**Results for crystals of space group P2_1/c: band gaps**

In this round I calculated band gaps for 8 crystals of space group P2_1/c using GPAW 26.7.0 with HSE06@PBE, and I list the values here. All structures were relaxed beforehand with PBE+D3(BJ), and I kept them fixed for the calculations reported here. The column of mean atomic mass is derived from the formula of each crystal rather than calculated.

```
crystal  mean atomic mass (u)  band gap (eV)
LiAuI4                 118.58          0.949
BiBr3                  112.17          3.430
ZrSe2                   83.06          1.144
As2Se3                  77.35          1.573
SbOF                    52.25          3.989
As2S3                   49.20          2.352
SiS2                    30.74          3.940
AlH3O3                  11.14          7.463
```

I see a general tendency for a higher mean atomic mass to go with a smaller band gap. The trend does not hold for BiBr3 and As2Se3. Although the mean atomic mass of BiBr3 is higher (112.17 u compared with 77.35 u), its band gap of 3.430 eV is larger than the 1.573 eV of As2Se3. I find the largest band gap for AlH3O3, at 7.463 eV, and the smallest band gap for LiAuI4, at 0.949 eV.